Here the calculated energy above the bulk and maximum atomic spin moment are shown for 15 single layers. The values come from rev-vdW-DF2 calculations carried out in VASP.

| crystal | energy above the bulk (J/m²) | max. spin moment of an atom (μB) |
|---|---|---|
| Cr2Cl3F3 | 0.20 | 2.84 |
| ScFeCl6 | 0.20 | 3.83 |
| MnNi2Cl6 | 0.23 | 4.41 |
| NiPbI4 | 0.23 | 1.25 |
| TiCl3 | 0.23 | 0.83 |
| CoCl2 | 0.24 | 2.48 |
| VBr3 | 0.25 | 1.94 |
| Cr3CoS4Br4 | 0.26 | 2.81 |
| NiIBr | 0.26 | 1.27 |
| Cu2ReBr6 | 0.27 | 2.17 |
| Ga2FeS4 | 0.27 | 3.23 |
| CeTe3 | 0.35 | 0.62 |
| MnNiSe2 | 0.38 | 3.17 |
| NbCrTe4 | 0.39 | 2.55 |
| CrPt3Se8 | 0.53 | 2.73 |

The values in the table do not show any clear tendency linking the maximum atomic spin moment with the energy above the bulk. Taken together, the 5 crystals in the table that contain chlorine have a mean energy above the bulk of 0.22 J/m². For the other crystals, the mean is 0.32 J/m².